# Minimum direct gap and effective hole mass in crystals of four elements

I ran mBJ calculations in VASP for 11 crystals of four elements, and the table collects the resulting minimum direct gap and effective hole mass. The geometries were relaxed beforehand, using PBE. The mean atomic mass is not a result of the calculations. I read it off the formula.

```
crystal    structure  minimum direct gap (eV)  mean atomic mass (u)  hole mass (mₑ)
ScVSi2O8       I-4m2                     1.73                  23.3           2.581
MgSi2GeO6         R3                     5.63                  24.9           2.277
ZrHfSi2O8      I-4m2                     5.91                  37.8           2.946
Mg2WGeO6          R3                     2.19                  40.1           2.242
LaYSc2O6       P-3m1                     4.53                  41.4           2.078
LuYAl2O6       P-3m1                     5.69                  41.4           1.742
Y2ScInN4         R3m                     2.34                  49.2           0.520
MgTa2SnO8       Amm2                     3.61                  52.7           1.820
TaNbAg2O6       P4/m                     1.54                  58.6           1.416
HfTiPb2O6       Amm2                     3.47                  73.7           0.658
ZnHgTeSe         R3m                     0.48                 118.1           0.182
```

The mean atomic mass and the effective hole mass largely move against each other: the higher the one, the smaller the other, as a rule. The tendency does not hold for TaNbAg2O6 compared with Y2ScInN4. Although the mean atomic mass of TaNbAg2O6 is higher (58.6 u against 49.2 u), its effective hole mass, 1.416 mₑ, is larger than the 0.520 mₑ of Y2ScInN4. ZrHfSi2O8 has the largest effective hole mass here (2.946 mₑ), while ZnHgTeSe sits at the other end with 0.182 mₑ. On average, the effective hole mass is 2.601 mₑ for the 3 crystals that contain silicon and 1.332 mₑ for the rest.